### Computed formation energy, volume per atom and net spin moment per atom outside the frozen 4f shells for crystals that contain silicon

For 6 crystals that contain silicon, I calculated the formation energy, volume per atom and net spin moment per atom outside the frozen 4f shells with PBE as implemented in VASP 6.6.1. The results are collected in the following table.

| crystal | formation energy (eV/atom) | volume per atom (Å³) | net moment per atom, without frozen 4f (μB) |
|---|---|---|---|
| ErFe10Si2 (Immm) | −0.25 | 12.5 | 1.55 |
| NdCo4Si2 (P4_2/mnm) | −0.46 | 13.6 | 0.00 |
| HoV6Si2Ge4 (P6/mmm) | −0.45 | 15.2 | 0.00 |
| Tb3Co5Si (Imma) | −0.22 | 16.3 | 0.26 |
| Pr2Ni3Si3Ge2 (Ibam) | −0.71 | 16.6 | 0.00 |
| TmMnSi3 (Cmmm) | −0.42 | 16.7 | 0.00 |

Of the crystals in the table, Tb3Co5Si has the highest formation energy (−0.22 eV/atom) and Pr2Ni3Si3Ge2 the lowest (−0.71 eV/atom). There is a general tendency for the net spin moment per atom outside the frozen 4f shells to be larger when the formation energy is higher. For Tb3Co5Si and ErFe10Si2, the trend is reversed: Tb3Co5Si has the higher formation energy of the two (−0.22 eV/atom and −0.25 eV/atom), but the net spin moment per atom outside the frozen 4f shells of Tb3Co5Si (0.26 μB) is smaller than that of ErFe10Si2 (1.55 μB).

The calculations used PBE, which usually gives slightly larger volumes than measurement and hence slightly lower densities.